A table of maximum zone-centre phonon frequency without LO shift, minimum optical phonon frequency, density and volume per atom for crystals of three elements

We calculated the maximum zone-centre phonon frequency without LO shift, minimum optical phonon frequency, density and volume per atom of 9 crystals of three elements with PET-OMat-S in UPET, and the results are listed below.

| crystal | structure | max. phonon at Γ, no LO shift (cm⁻¹) | min. optical phonon at Γ (cm⁻¹) | density (g/cm³) | volume per atom (Å³) |
|---|---|---|---|---|---|
| Fe3Co2Pt | P-3m1 | 258 | 110.25 | 10.7 | 12.5 |
| Cu5RhMo2 | Amm2 | 242 | 60.38 | 9.6 | 13.2 |
| Fe2NiPt5 | I4/mmm | 216 | 57.62 | 16.6 | 14.3 |
| GaB2As3 | Imm2 | 620 | 104.52 | 5.2 | 16.8 |
| Al8As7P | Pmm2 | 411 | 70.21 | 3.5 | 23.2 |
| AlCoRu | Cmcm | 397 | 25.37 | 7.9 | 13.0 |
| NbAl10Co | R-3 | 392 | 100.61 | 3.8 | 15.5 |
| ZrMo5N6 | P-3m1 | 524 | -206.59 | 8.7 | 10.4 |
| YHfCo11 | Imm2 | 323 | 83.72 | 9.2 | 12.7 |

The maximum zone-centre phonon frequency without LO shift and the density mostly pull in opposite directions here: a higher maximum zone-centre phonon frequency without LO shift usually comes with a lower density. ZrMo5N6 goes against this: its maximum zone-centre phonon frequency without LO shift is higher than that of NbAl10Co (524 cm⁻¹ against 392 cm⁻¹), yet its density is higher (8.7 g/cm³ against 3.8 g/cm³). Comparing GaB2As3 with Al8As7P gives a further exception. Although GaB2As3 has the higher maximum zone-centre phonon frequency without LO shift of the two (620 cm⁻¹ versus 411 cm⁻¹), its density is higher: 5.2 g/cm³ for GaB2As3 and 3.5 g/cm³ for Al8As7P. Of all the crystals in the table, Fe2NiPt5 has the highest density at 16.6 g/cm³, while Al8As7P has the lowest density at 3.5 g/cm³. If you see a negative frequency in this phonon table, read it as an imaginary frequency. It means the structure cannot stay stable in this form.